Listed below are 6 sheets that contain molybdenum with their mean nearest-neighbour distance and band gap. All values were computed with PW91 using SIESTA 5.4.2.

```
crystal     mean nearest-neighbour distance (Å)  band gap (eV)
CrMoGe2Te6                                 2.65          0.337
TiMo2S6                                    2.41          0.000
W2MoSe2S4                                  2.46          1.596
WMoS4                                      2.43          1.672
ZrTiMoS6                                   2.47          0.000
MoSeS                                      2.49          0.000
```

Sorting by mean nearest-neighbour distance does not bring the values of band gap into any recognizable order.